Let me start with what is in the table: 9 films with (100) faces and their work function, maximum atomic spin moment and surface energy, each value from a GPAW 26.7.0 calculation with PBEsol.

```
crystal         crystal structure    film  work function (eV)  max. spin moment of an atom (μB)  surface energy (J/m²)
AlCo2Ni(100)               I4/mmm   7.0 Å                 4.7                               1.4                  2.576
Ni4Pt(100)                   C2/m  10.8 Å                 4.9                               0.8                  2.331
Fe2As(100)                 P4/nmm   5.4 Å                 4.6                               2.4                  1.800
VPt3(100)                  I4/mmm   7.7 Å                 5.2                               1.0                  2.605
CoNi4(100)                   C2/m  10.6 Å                 4.9                               1.8                  2.748
CeZnSbO(100)               P4/nmm   4.1 Å                 3.6                               0.8                  0.729
FeNi2Pd(100)               I4/mmm   3.6 Å                 4.9                               3.0                  2.336
SrMnCuAs2(100)              I-4m2   8.1 Å                 4.0                               3.5                  1.034
Fe2Ni5(100)                  C2/m  15.0 Å                 4.9                               2.7                  2.660
```

Of all the crystals here, VPt3(100) gives the largest work function, 5.2 eV, and CeZnSbO(100) the smallest work function, 3.6 eV. As a rough rule in this table, a higher surface energy goes along with a larger work function, with some exceptions. Take AlCo2Ni(100) and Ni4Pt(100), though. The surface energy of AlCo2Ni(100) is higher, 2.576 J/m² to 2.331 J/m², but its work function, at 4.7 eV, is smaller than the 4.9 eV of Ni4Pt(100). Averaging the work function over the 5 crystals that contain nickel gives 4.9 eV. Over the others it gives 4.3 eV.